### A table of minimum direct gaps for crystals that contain gallium

Using VASP 6.6.1 with BLYP, we obtained the minimum direct gaps of 9 crystals that contain gallium, listed below. Before the calculations, the structures were relaxed using PBE. Mean atomic masses are taken from the chemical formulas rather than from the calculations.

| crystal | structure | mean atomic mass (u) | minimum direct gap (eV) |
|---|---|---|---|
| GaPO4 | I-4 | 27.45 | 4.841 |
| GaPO4 | P3_121 | 27.45 | 4.505 |
| GaAlN2 | P3m1 | 31.18 | 2.709 |
| GaIn2BiO6 | R3 | 60.43 | 2.471 |
| Al2GaAs3 | I-4m2 | 58.08 | 1.060 |
| Al3Ga2CuO8 | P1 | 29.42 | 0.673 |
| GaInS2 | I222 | 62.17 | 0.374 |
| GaCuAsBr | R3m | 72.02 | 0.296 |
| GaInSe2 | I222 | 85.62 | 0.203 |

The minimum direct gap and the mean atomic mass broadly move in opposite directions: where the minimum direct gap is larger, the mean atomic mass is mostly lower. The trend does not hold for GaIn2BiO6 and Al3Ga2CuO8. Although GaIn2BiO6 has the larger minimum direct gap (2.471 eV versus 0.673 eV), its mean atomic mass of 60.43 u is higher than the 29.42 u of Al3Ga2CuO8. In this set, the minimum direct gap spans 0.203 eV (GaInSe2) to 4.841 eV (GaPO4 (I-4)). On average, the minimum direct gap is 3.123 eV for the 4 crystals that contain oxygen and 0.928 eV for the others.